The numbers below are calculated, not measured. They give maximum zone-centre phonon frequency without LO shift, minimum optical phonon frequency and density for 7 crystals that contain oxygen, from SevenNet-l3i5 runs in SevenNet 0.13.0.

<table>
<tr><th>crystal</th><th>structure</th><th>max. phonon at Γ, no LO shift (cm⁻¹)</th><th>min. optical phonon at Γ (cm⁻¹)</th><th>density (g/cm³)</th></tr>
<tr><td>SnC2O6</td><td>C2</td><td>1092.7</td><td>90</td><td>4.254</td></tr>
<tr><td>BaZrO3</td><td>cubic perovskite</td><td>471.8</td><td>82</td><td>5.959</td></tr>
<tr><td>KLaIrO4</td><td>I4mm</td><td>561.2</td><td>60</td><td>7.216</td></tr>
<tr><td>Bi4PClO4</td><td>C2/m</td><td>466.5</td><td>23</td><td>8.236</td></tr>
<tr><td>ZrTi2MoO8</td><td>C222</td><td>740.8</td><td>−113</td><td>4.346</td></tr>
<tr><td>SrLa2TiO6</td><td>R32</td><td>709.4</td><td>−239</td><td>4.800</td></tr>
<tr><td>HfGe2SnO6</td><td>P4/mmm</td><td>803.4</td><td>−274</td><td>6.671</td></tr>
</table>

Bi4PClO4 has the highest density, at 8.236 g/cm³. SnC2O6 has the lowest, at 4.254 g/cm³. Crystals with a higher density mostly have a lower maximum zone-centre phonon frequency without LO shift. It's a tendency, not a rule. It doesn't hold for every pair. HfGe2SnO6 has a density of 6.671 g/cm³ and SrLa2TiO6 one of 4.800 g/cm³. Still, the maximum zone-centre phonon frequency without LO shift of HfGe2SnO6 (803.4 cm⁻¹) is higher than that of SrLa2TiO6 (709.4 cm⁻¹). If a phonon frequency in the table is negative, read it as imaginary. That tells us the structure is unstable in this form.